### Crystals of space group I4/mmm, computed Drude plasma energy and Poisson's ratio

For 11 crystals of space group I4/mmm, the Drude plasma energy and Poisson's ratio were calculated in the unnamed plane-wave code with PBEsol. The results are tabulated here.

| crystal | Drude plasma energy (eV) | Poisson's ratio |
|---|---|---|
| In | 10.736 | 0.451 |
| Al3Ag | 10.147 | 0.371 |
| Ta3Nb2 | 8.604 | 0.368 |
| Ta2PtRu | 6.310 | 0.344 |
| Nb2W3 | 7.306 | 0.321 |
| TaNi3 | 4.283 | 0.314 |
| Ti3Ru2 | 3.954 | 0.280 |
| V2Al | 4.029 | 0.243 |
| Sc2GaC2 | 4.269 | 0.218 |
| Hf2TaC3 | 5.635 | 0.191 |
| WSi2 | 2.769 | 0.165 |

The highest Drude plasma energy belongs to In, at 10.736 eV. The lowest Drude plasma energy belongs to WSi2, at 2.769 eV. Where the Poisson's ratio is higher, the Drude plasma energy is usually higher too. One case against the trend: for Ti3Ru2 the Poisson's ratio is 0.280 and the Drude plasma energy is 3.954 eV, for Hf2TaC3 the Poisson's ratio is 0.191 and the Drude plasma energy is 5.635 eV. The higher Poisson's ratio here comes with the lower Drude plasma energy.